For 7 crystals that contain iodine, mean nearest-neighbour distance and band gap were calculated with MS2 using GPAW. The results are tabulated below.

| crystal | mean nearest-neighbour distance (Å) | band gap (eV) |
|---|---|---|
| TlPbI3 (cubic perovskite) | 3.3764 | 1.22 |
| CuAgI2 (P-4m2) | 2.6592 | 1.29 |
| CaMgAsI (Pmm2) | 2.7374 | 1.44 |
| TlI (CsCl type) | 3.6244 | 1.65 |
| Na4HI3 (Pm-3m) | 3.1340 | 3.59 |
| CsI (CsCl type) | 4.0044 | 4.58 |
| Cs2IBr (P4/mmm) | 3.8902 | 4.66 |

In most cases, the band gap increases as the mean nearest-neighbour distance does. Against this tendency, TlPbI3 has a larger mean nearest-neighbour distance than CaMgAsI (3.3764 Å against 2.7374 Å) and still a smaller band gap (1.22 eV against 1.44 eV). Of the crystals listed, CsI has the largest mean nearest-neighbour distance (4.0044 Å) and CuAgI2 the smallest mean nearest-neighbour distance (2.6592 Å).